**Poisson's ratio, bulk modulus and volume per atom results for crystals of four elements**

For 11 crystals of four elements, the Poisson's ratio, bulk modulus and volume per atom were calculated at the PBEsol level in VASP. The results are tabulated below.

\begin{tabular}{lrrrr}
\hline
crystal & structure & Poisson's ratio & bulk modulus (GPa) & volume per atom (Å³) \\
\hline
CsRbTeSe4 & Cm & 0.2669 & 16.5 & 32.94 \\
KHfPBr2 & P-6m2 & 0.4142 & 40.9 & 30.26 \\
Sr2CdSe2F2 & P-4m2 & 0.2831 & 54.9 & 21.77 \\
Zn4TeSe2S & Pmm2 & 0.3029 & 63.3 & 22.88 \\
Al5GaAs3P3 & P3m1 & 0.2675 & 78.6 & 21.62 \\
Si4GeSnC2 & I-4 & 0.2298 & 122.0 & 15.76 \\
Ba2CdWO6 & Fm-3m & 0.3133 & 134.1 & 14.47 \\
Hf3TiNi4Si4 & P-43m & 0.2607 & 167.7 & 15.22 \\
BaSrHf2O6 & Fm-3m & 0.2423 & 175.1 & 14.05 \\
Sr2HfTaO6 & P4/mmm & 0.2937 & 187.1 & 13.37 \\
TiAlFeCo & F-43m & 0.2341 & 206.7 & 11.79 \\
\hline
\end{tabular}

TiAlFeCo came out with the highest bulk modulus, 206.7 GPa. At the other end, CsRbTeSe4 gave 16.5 GPa. A larger volume per atom mostly went together with a lower bulk modulus. The trend did not hold for Zn4TeSe2S compared with Sr2CdSe2F2. Although Zn4TeSe2S had the larger volume per atom (22.88 Å³ versus 21.77 Å³), its bulk modulus (63.3 GPa) was higher than that of Sr2CdSe2F2 (54.9 GPa). The mean bulk modulus was 44.9 GPa among the 3 crystals that contain selenium and 139.0 GPa among the rest.